**Maximum atomic spin moment and maximum gap near the Fermi level calculated for point defects in crystals that contain carbon**

The following table reports calculated maximum atomic spin moment and maximum gap near the Fermi level for 14 point defects in crystals that contain carbon, obtained with r2SCAN in VASP 6.6.1.

| crystal | crystal structure | defect | max. spin moment of an atom (μB) | max. gap near the Fermi level (eV) |
|---|---|---|---|---|
| B4C | R-3m | B vacancy (next to 5 B and 1 C), cell of 59 atoms | 0.15 | 0.44 |
| SiC | P6_3mc | C vacancy (site 1 of 2), cell of 71 atoms | 0.20 | 1.42 |
| CO2 | P4_12_12 | 12.5% Sb | 0.26 | 2.90 |
| SiCO4 | I4_1md | 25% Ga | 0.28 | 2.63 |
| Cs2PdC2 | P-3m1 | Ga-doped, cell of 30 atoms | 0.29 | 0.92 |
| K2CO3 | C2/c | 12.5% B | 0.29 | 4.22 |
| C | Ia-3 | Al-doped, cell of 32 atoms | 0.33 | 1.51 |
| Y3C2I | P-3m1 | Y vacancy (6-fold site), cell of 23 atoms | 0.34 | 0.38 |
| LiC | Immm | far pair of B dopants, cell of 32 atoms | 0.37 | 1.44 |
| CaCO3 | R-3c | Cl-doped, cell of 40 atoms | 0.40 | 2.42 |
| Na2PdC2 | P-3m1 | C vacancy, cell of 29 atoms | 0.50 | 0.47 |
| MgCN2 | R-3m | close pair of Ge dopants, cell of 64 atoms | 0.53 | 1.54 |
| CsCSN | Pnma | Ga-doped, cell of 32 atoms | 0.58 | 2.02 |
| MnCO3 | R-3c | O interstitial, cell of 41 atoms | 4.57 | 2.78 |

Across the crystals listed, the maximum gap near the Fermi level gives no reliable indication of the maximum atomic spin moment. Among the crystals considered, K2CO3 with 12.5% B has the largest maximum gap near the Fermi level (4.22 eV), whereas the Y vacancy in Y3C2I has the smallest maximum gap near the Fermi level (0.38 eV). The mean maximum gap near the Fermi level is 2.99 eV among the 5 crystals that contain oxygen and 1.13 eV among the remaining ones.